# Results on band gaps for crystals of two elements

Calculations with r2SCAN+rVV10 in VASP 6.6.1 have now been completed for 13 crystals of two elements, and the table presents the resulting band gaps. Unlike the other columns, the mean atomic mass was not calculated but derived from the formula.

```
crystal    structure  mean atomic mass (u)  band gap (eV)
Ti3Al          P-6m2                 42.65           0.00
NaH           P6_3mc                 12.00           4.14
CuI        CsCl type                 95.22           0.00
Al2Cu         I4/mcm                 39.17           0.00
SnO        NiAs type                 67.35           0.00
SiC           P6_3mc                 20.05           2.58
KBr        CsCl type                 59.50           4.81
MgS           P6_3mc                 28.18           4.10
ZrB2          P6/mmm                 37.61           0.00
MgS      zinc blende                 28.18           4.10
AlN         wurtzite                 20.49           4.91
AlP      zinc blende                 28.98           1.87
H4C            I-43m                  3.21           8.42
```

A higher mean atomic mass is, for the most part, accompanied by a smaller band gap. KBr and SiC form an exception: the higher mean atomic mass belongs to KBr (59.50 u, compared with 20.05 u), whereas its band gap (4.81 eV) is larger than that of SiC (2.58 eV).